# Computed values of maximum zone-centre phonon frequency without LO shift and longitudinal speed of sound across crystals of two elements

Listed below are 12 crystals of two elements together with their maximum zone-centre phonon frequency without LO shift and longitudinal speed of sound. Each value is the result of a PBEsol calculation performed in Quantum ESPRESSO.

| crystal | structure | max. phonon at Γ, no LO shift (cm⁻¹) | longitudinal speed of sound (km/s) |
|---|---|---|---|
| MgSe | NiAs type | 367.53 | 5.1 |
| SiC7 | P-43m | 1224.24 | 15.4 |
| RbI | rock salt | 73.69 | 2.2 |
| ScN | rock salt | 304.49 | 10.0 |
| BaSi2 | P4_332 | 367.55 | 4.9 |
| AlN | P4_2/mnm | 805.46 | 10.1 |
| HfS2 | Fd-3m | 326.87 | 3.8 |
| CuCl | zinc blende | 168.88 | 4.2 |
| Al2Se3 | R-3c | 360.21 | 5.4 |
| GeO2 | rutile | 819.12 | 8.1 |
| MgH2 | rutile | 1476.42 | 8.1 |
| BaCd | CsCl type | 89.39 | 2.8 |

There is a general tendency for the longitudinal speed of sound to be higher in crystals with a higher maximum zone-centre phonon frequency without LO shift. Not every pair follows the trend, however. BaSi2 has a higher maximum zone-centre phonon frequency without LO shift than ScN, with 367.55 cm⁻¹ compared with 304.49 cm⁻¹, but its longitudinal speed of sound of 4.9 km/s is lower than the 10.0 km/s of ScN. The maximum zone-centre phonon frequency without LO shift ranges from 73.69 cm⁻¹ for RbI to 1476.42 cm⁻¹ for MgH2.